Calculated density, shear modulus, elastic constant C13 and elastic constant C33 of crystals of four elements

For this part of the work we calculated the density, shear modulus, elastic constant C13 and elastic constant C33 of 13 crystals of four elements, using PET-OMAD-S as implemented in UPET, and the results are collected in the table below.

| crystal | structure | density (g/cm³) | shear modulus (GPa) | C13 (GPa) | C33 (GPa) |
|---|---|---|---|---|---|
| Zr3Ta2MoC6 | P3m1 | 9.594 | 163 | 170.8 | 434.4 |
| ZrMo3C2N2 | P-3m1 | 8.386 | 161 | 209.9 | 601.2 |
| HfGeSnC | R3m | 8.264 | 40 | 69.8 | 226.4 |
| Zr2NbC2N | P-3m1 | 7.343 | 154 | 156.8 | 415.8 |
| ZrTiVN3 | I4mm | 6.415 | 136 | 109.9 | 484.6 |
| Ga2In3AsN6 | P3m1 | 6.399 | 46 | 84.7 | 225.6 |
| CdAg2GeTe4 | I-42m | 6.025 | 16 | 38.0 | 57.3 |
| Li2TaAsO6 | P4/m | 5.885 | 113 | 61.6 | 460.5 |
| Ge4SnTe2S3 | R3m | 5.515 | 18 | 31.1 | 45.1 |
| In3SbAsP | P3m1 | 5.413 | 23 | 31.8 | 96.1 |
| SrGaGeH | P3m1 | 5.170 | 33 | 25.3 | 58.2 |
| AlIn2AsP2 | P3m1 | 4.439 | 31 | 37.2 | 126.0 |
| Mg3Cd4Se5S2 | R3m | 4.433 | 14 | 36.2 | 81.2 |

The density ranges from 4.433 g/cm³ for Mg3Cd4Se5S2 up to 9.594 g/cm³ for Zr3Ta2MoC6. The table suggests that a higher density goes, more often than not, with a higher elastic constant C13. The comparison between Ge4SnTe2S3 and AlIn2AsP2 runs the other way. Although the density of Ge4SnTe2S3 is higher, at 5.515 g/cm³ against 4.439 g/cm³, its elastic constant C13 is lower, at 31.1 GPa against 37.2 GPa.